The density of states near the Fermi level and mean nearest-neighbour distance of 16 crystals that contain titanium fill the table below. None of these numbers is measured. VASP 6.6.1 computes them all with PBEsol.

```json
[
  {"crystal": "Ti4NbN5", "structure": "Immm", "DOS within 0.2 eV of the Fermi level (states/eV per atom)": 0.4, "mean nearest-neighbour distance (Å)": 2.10},
  {"crystal": "HfTi3C2N2", "structure": "Pmm2", "DOS within 0.2 eV of the Fermi level (states/eV per atom)": 0.3, "mean nearest-neighbour distance (Å)": 2.14},
  {"crystal": "ZrTi2Ta2N5", "structure": "R3m", "DOS within 0.2 eV of the Fermi level (states/eV per atom)": 0.4, "mean nearest-neighbour distance (Å)": 2.16},
  {"crystal": "ZrTi2NbN4", "structure": "Cmmm", "DOS within 0.2 eV of the Fermi level (states/eV per atom)": 0.4, "mean nearest-neighbour distance (Å)": 2.16},
  {"crystal": "TiPbTeO2", "structure": "Pmm2", "DOS within 0.2 eV of the Fermi level (states/eV per atom)": 0.1, "mean nearest-neighbour distance (Å)": 2.23},
  {"crystal": "TiMo2N", "structure": "P6_3/mmc", "DOS within 0.2 eV of the Fermi level (states/eV per atom)": 0.7, "mean nearest-neighbour distance (Å)": 2.28},
  {"crystal": "Ti2NbP2C", "structure": "P3m1", "DOS within 0.2 eV of the Fermi level (states/eV per atom)": 0.6, "mean nearest-neighbour distance (Å)": 2.32},
  {"crystal": "TiPt6Si2", "structure": "P-62m", "DOS within 0.2 eV of the Fermi level (states/eV per atom)": 0.3, "mean nearest-neighbour distance (Å)": 2.46},
  {"crystal": "TiAs", "structure": "P6_3/mmc", "DOS within 0.2 eV of the Fermi level (states/eV per atom)": 0.4, "mean nearest-neighbour distance (Å)": 2.54},
  {"crystal": "TiCo2W", "structure": "P4/mmm", "DOS within 0.2 eV of the Fermi level (states/eV per atom)": 1.0, "mean nearest-neighbour distance (Å)": 2.56},
  {"crystal": "TiCu2Pt", "structure": "Heusler", "DOS within 0.2 eV of the Fermi level (states/eV per atom)": 1.1, "mean nearest-neighbour distance (Å)": 2.58},
  {"crystal": "Ti2Ge", "structure": "P-62m", "DOS within 0.2 eV of the Fermi level (states/eV per atom)": 0.6, "mean nearest-neighbour distance (Å)": 2.59},
  {"crystal": "Ti2SiPb", "structure": "P-6m2", "DOS within 0.2 eV of the Fermi level (states/eV per atom)": 0.6, "mean nearest-neighbour distance (Å)": 2.62},
  {"crystal": "TiRh", "structure": "P4/mmm", "DOS within 0.2 eV of the Fermi level (states/eV per atom)": 1.2, "mean nearest-neighbour distance (Å)": 2.67},
  {"crystal": "TiNb4Ru5", "structure": "P4/mmm", "DOS within 0.2 eV of the Fermi level (states/eV per atom)": 1.0, "mean nearest-neighbour distance (Å)": 2.69},
  {"crystal": "Ti2SiSn", "structure": "Pmmm", "DOS within 0.2 eV of the Fermi level (states/eV per atom)": 0.7, "mean nearest-neighbour distance (Å)": 2.74}
]
```

Where the density of states near the Fermi level is higher, the mean nearest-neighbour distance tends to be larger too. The trend does not hold for Ti4NbN5 and TiPbTeO2. The density of states near the Fermi level of Ti4NbN5 (0.4 states/eV per atom) exceeds that of TiPbTeO2 (0.1 states/eV per atom), while the mean nearest-neighbour distance of Ti4NbN5 (2.10 Å) is smaller than the 2.23 Å of TiPbTeO2. The mean nearest-neighbour distance ranges from 2.10 Å for Ti4NbN5 up to 2.74 Å for Ti2SiSn.